### Crystals of space group C222, calculated longitudinal speed of sound and bulk modulus

The table below lists the longitudinal speed of sound and bulk modulus of 19 crystals of space group C222, calculated with MACE-MPA-0 in MACE.

| crystal | longitudinal speed of sound (km/s) | bulk modulus (GPa) |
|---|---|---|
| Hf2TiWO8 | 5.41 | 155.40 |
| B6SbAsP4 | 7.88 | 157.96 |
| NiAuSn8 | 2.97 | 53.53 |
| Ti2NbSi4Ge2 | 7.68 | 174.07 |
| GaInSb2 | 3.20 | 47.42 |
| Ti2TaSi6 | 8.00 | 195.46 |
| Sc2TaNbO8 | 6.68 | 158.12 |
| Al8Cu3Ag | 5.54 | 98.28 |
| Cr8CN3 | 7.01 | 217.29 |
| V2Zn3Al3 | 5.70 | 113.64 |
| WMo2Si6 | 8.38 | 282.60 |
| Ti3SnO8 | 7.41 | 170.09 |
| Zr3TiO8 | 6.92 | 158.57 |
| W2MoSi6 | 7.97 | 303.02 |
| Ta2WMoSi8 | 7.32 | 253.35 |
| TiV2WGe8 | 5.88 | 152.35 |
| Al8NiRhIr2 | 4.78 | 71.13 |
| Al8CoNiIr2 | 4.72 | 75.89 |
| Nb2CrSi6 | 8.58 | 207.46 |

The bulk modulus was highest for W2MoSi6 (303.02 GPa) and lowest for GaInSb2 (47.42 GPa). A higher bulk modulus mostly went together with a higher longitudinal speed of sound.

The trend did not hold for Cr8CN3 compared with B6SbAsP4. Although Cr8CN3 had the higher bulk modulus (217.29 GPa versus 157.96 GPa), its longitudinal speed of sound (7.01 km/s) was lower than that of B6SbAsP4 (7.88 km/s). Hf2TiWO8 and B6SbAsP4 had nearly the same bulk modulus (155.40 GPa and 157.96 GPa) but clearly different longitudinal speed of sound: 5.41 km/s against 7.88 km/s.